## Band gap and mean nearest-neighbour distance of sheets that contain indium

For each of 9 sheets that contain indium, the band gap and mean nearest-neighbour distance were calculated with r2SCAN+D4, using VASP 6.6.1, and are entered in the table.

```
crystal	form	band gap (eV)	mean nearest-neighbour distance (Å)
GaInSe2	single layer	2.00	2.557
GaInS2	3 layers	1.46	2.430
In2Te3	3 layers	0.00	2.929
InSe	2 layers	1.49	2.646
InTe	single layer	1.94	2.817
InSbSe3	2 layers	0.58	2.761
GaInTe2	single layer	1.75	2.685
ZnIn2S4	single layer	0.00	2.411
InS	single layer	2.30	2.522
```

Plotted against the band gap, the mean nearest-neighbour distance would show no clear pattern for these entries.